## Point defects in crystals that contain germanium and their maximum gap near the Fermi level, defect formation energy and maximum shift of a host atom

The table below lists the maximum gap near the Fermi level, defect formation energy and maximum shift of a host atom of 11 point defects in crystals that contain germanium. All values were calculated with PBEsol in GPAW 26.7.0.

| crystal | crystal structure | defect | max. gap near the Fermi level (eV) | defect formation energy (eV) | max. shift of a host atom (Å) |
|---|---|---|---|---|---|
| SiGeO4 | C222_1 | Si vacancy, cell of 23 atoms | 2.1 | 14.6 | 0.607 |
| GeSiC2 | R3m | C interstitial, cell of 29 atoms | 0.9 | 5.8 | 0.660 |
| Si3GeO8 | Cmmm | He interstitial, cell of 25 atoms | 3.7 | 2.9 | 0.264 |
| Si7Ge | Cm | Si vacancy (site 5 of 7), cell of 31 atoms | 0.5 | 2.9 | 0.682 |
| Cs2Ge2I3Br3 | Cm | Br vacancy (next to 1 Ge), cell of 29 atoms | 0.3 | 2.8 | 0.397 |
| Ge3TeSeS | Cm | Se vacancy, cell of 23 atoms | 0.2 | 2.4 | 0.528 |
| ZnGeP2 | I-42d | Zn-on-Ge antisite, cell of 32 atoms | 0.9 | 1.0 | 0.062 |
| SiGe | C2/m | Li interstitial, cell of 33 atoms | 0.4 | 0.2 | 0.097 |
| Si7Ge5 | P3m1 | Ge-on-Si antisite (site 2 of 7), cell of 36 atoms | 0.3 | 0.1 | 0.043 |
| Si3Ge4Sn | P-43m | Si-on-Ge antisite, cell of 32 atoms | 0.2 | 0.0 | 0.039 |
| Ge2SiN4 | spinel | Si-on-Ge antisite, cell of 28 atoms | 1.6 | -2.3 | 0.074 |

In most cases, a larger maximum shift of a host atom was accompanied by a higher defect formation energy. An exception to this tendency was the Si vacancy in Si7Ge: its maximum shift of a host atom was larger than that of the Si vacancy in SiGeO4 (0.682 Å against 0.607 Å), yet its defect formation energy was lower (2.9 eV against 14.6 eV). The defect formation energy was highest for the Si vacancy in SiGeO4, at 14.6 eV, and lowest for the Si-on-Ge antisite in Ge2SiN4, at -2.3 eV.

The defect energies were calculated for neutral defects, with atoms exchanged against the pure elements.